# Films that contain bismuth: minimum direct gap, ionisation energy and electron affinity

The table below lists the minimum direct gap, ionisation energy and electron affinity of 7 films that contain bismuth. I calculated all values with PBE+D3(BJ) in VASP. I took crystal structures that had already been relaxed with PBE.

```
crystal            crystal structure    film  minimum direct gap (eV)  ionisation energy (eV)  electron affinity (eV)
AlBiO3(11-20)                    R3c  10.8 Å                     2.44                    5.73                     3.4
BiSeI(010)                      Pnma   8.4 Å                     1.97                    5.74                     3.8
LiBiI4(110)                     Imma  12.5 Å                     1.95                    6.23                     4.3
ZnHgBiBr(11-20)                 P3m1   4.7 Å                     1.56                    5.06                     3.8
Bi2TeO2(101)                  I4/mmm  11.5 Å                     0.70                    3.96                     3.4
NaBiSeS(100)                  Pmn2_1   8.4 Å                     0.62                    4.51                     3.9
Ga2InBiAs2(11-20)               P3m1   8.6 Å                     0.53                    4.52                     4.0
```

Of all entries, AlBiO3(11-20) has the largest minimum direct gap, at 2.44 eV, and Ga2InBiAs2(11-20) the smallest, at 0.53 eV. As a rule, where the ionisation energy is higher, the minimum direct gap is larger too. Compare LiBiI4(110) with AlBiO3(11-20): with ionisation energy values of 6.23 eV and 5.73 eV, the ionisation energy of LiBiI4(110) is higher. Its minimum direct gap, however, is smaller, at 1.95 eV against 2.44 eV.